The following table contains 9 point defects in crystals that contain titanium. For each, the density of states near the Fermi level, change in volume per atom and distance to the site's neighbours were computed with r2SCAN in the unnamed code.

| crystal | crystal structure | defect | DOS within 0.4 eV of the Fermi level (states/eV per atom) | change in volume (%) | mean distance to neighbours (Å) |
|---|---|---|---|---|---|
| HfTi3Si3Ge | Pm | Zr-doped, cell of 32 atoms | 0.354 | 1.16 | 2.7438 |
| Ti2AlC | P6_3/mmc | 25% Sn | 0.371 | 1.91 | 3.0177 |
| ZrTi4N5 | C2/m | Sn-doped, cell of 30 atoms | 0.387 | 2.21 | 2.1695 |
| TiN | rock salt | 6.25% Pd | 0.471 | 1.54 | 2.2444 |
| LaTiO3 | Pnma | 4.17% F | 0.498 | 0.78 | 2.1413 |
| Ti2SnC | P6_3/mmc | V-doped, +1.6% biaxial strain in the (0001) plane, cell of 32 atoms | 0.513 | -0.42 | 2.0843 |
| TiPt3 | P6_3/mmc | 2.78% Au | 0.520 | 0.31 | 2.8019 |
| TiS | NiAs type | W-doped, cell of 36 atoms | 0.606 | -0.39 | 2.4844 |
| Ti2In5 | P4/mbm | Hf-doped, cell of 28 atoms | 0.614 | 1.09 | 3.0497 |

The highest density of states near the Fermi level in the table belongs to Hf-doped Ti2In5 (0.614 states/eV per atom), the lowest to Zr-doped HfTi3Si3Ge (0.354 states/eV per atom). A higher density of states near the Fermi level mostly goes together with a smaller change in volume per atom in this table. One departure from the trend concerns Hf-doped Ti2In5 and V-doped Ti2SnC. With a density of states near the Fermi level of 0.614 states/eV per atom, Hf-doped Ti2In5 lies above V-doped Ti2SnC at 0.513 states/eV per atom, but its change in volume per atom, 1.09 %, is larger than that of V-doped Ti2SnC, -0.42 %. Another exception is found for Sn-doped ZrTi4N5 and Zr-doped HfTi3Si3Ge. Although Sn-doped ZrTi4N5 has the higher density of states near the Fermi level, at 0.387 states/eV per atom against 0.354 states/eV per atom, its change in volume per atom of 2.21 % is larger than the 1.16 % obtained for Zr-doped HfTi3Si3Ge. For W-doped TiS and Hf-doped Ti2In5, the density of states near the Fermi level values of 0.606 states/eV per atom and 0.614 states/eV per atom are nearly equal, whereas the change in volume per atom values of -0.39 % and 1.09 % are not.